# The band gap and effective electron mass of crystals of two elements

Here are 7 crystals of two elements with their band gap and effective electron mass. Every value comes from an mBJ calculation run in VASP 6.6.1. For the geometry, an earlier relaxation with r2SCAN+rVV10 was used.

```
crystal  structure  band gap (eV)  electron mass (mₑ)
Pb3O4       P2_1/c          2.500                1.03
MgS           Cmcm          4.242                0.58
PbS           Cmcm          1.632                0.28
SnSe          Cmcm          0.438                0.21
Se2C          Pa-3          2.780                2.12
ZnS           Cmcm          1.757                0.60
Sn3O4       P2_1/c          2.231                0.56
```

Look down the table and a trend appears: crystals whose band gap is larger usually have an effective electron mass that is larger. MgS and Pb3O4 go against this trend. MgS has the larger band gap (4.242 eV against 2.500 eV), yet its effective electron mass is smaller, at 0.58 mₑ against 1.03 mₑ. Se2C has the largest effective electron mass in the table, at 2.12 mₑ, and SnSe the smallest, at 0.21 mₑ.